The table lists the work function and surface energy of 6 films that contain cerium, calculated with PBEsol in VASP 6.6.1.

| crystal | crystal structure | film | work function (eV) | surface energy (J/m²) |
|---|---|---|---|---|
| CeIr2P2(100) | P4/nmm | 4.1 Å | 4.345 | 1.57 |
| CeCu2Ge2(100) | I4/mmm | 4.1 Å | 4.070 | 1.52 |
| CeCuSb2(100) | P4/nmm | 4.3 Å | 3.879 | 0.94 |
| CeTiS2(11-20) | R-3m | 7.5 Å | 2.959 | 1.11 |
| Ce2O3(0001) | P-3m1 | 5.9 Å | 2.626 | 0.81 |
| CeHfN2(110) | P4/mmm | 7.1 Å | 1.868 | 1.00 |

The smallest work function in the table is that of CeHfN2(110) (1.868 eV), and the largest work function is that of CeIr2P2(100) (4.345 eV). In most cases, the surface energy is higher where the work function is larger. CeCuSb2(100) and CeTiS2(11-20) run counter to this trend. The work function is 3.879 eV for CeCuSb2(100) and 2.959 eV for CeTiS2(11-20), whereas the surface energy is 0.94 J/m² and 1.11 J/m², so that the surface energy of CeCuSb2(100) is lower despite its larger work function.